**Crystals that contain carbon, minimum optical phonon frequency and maximum zone-centre phonon frequency without LO shift**

The numbers in this table are calculated, not measured: minimum optical phonon frequency and maximum zone-centre phonon frequency without LO shift for 19 crystals that contain carbon, from PBE runs in VASP.

```
crystal,structure,min. optical phonon at Γ (cm⁻¹),"max. phonon at Γ, no LO shift (cm⁻¹)"
TiNbC2,P4/mmm,256,594.26
CaCN2,R-3m,236,2049.82
Nb2CN,R-3m,163,672.14
Li2Be2CS,P4mm,163,699.62
NbMoCN,P6_3mc,132,664.88
Ga2CO,R3m,113,641.15
Nb4CN3,Cmmm,96,679.86
Nb5CN4,I4/m,93,650.54
HgPd3C,Pm-3m,89,328.69
VGaC2,P6_3mc,82,850.03
HgRu3C,Pm-3m,76,437.39
CaC2,C2/c,76,1874.83
TaNbC,P-3m1,75,626.38
Sc3C2I,P-3m1,65,563.80
TaGaC2,P6_3mc,57,815.91
WC,P6_3mc,28,697.78
InBC,P-6m2,-114,712.27
La3C2I,P-3m1,-164,439.52
YC2,P6/mmm,-451,466.00
```

TiNbC2 comes out with the highest minimum optical phonon frequency, 256 cm⁻¹. The lowest minimum optical phonon frequency belongs to YC2, at -451 cm⁻¹. Maximum zone-centre phonon frequency without LO shift and minimum optical phonon frequency look unrelated in this set, at least as far as we can tell from the table.

Phonon frequencies are listed below. Negative values are how imaginary frequencies are written here, and they mean this form of the structure isn't stable.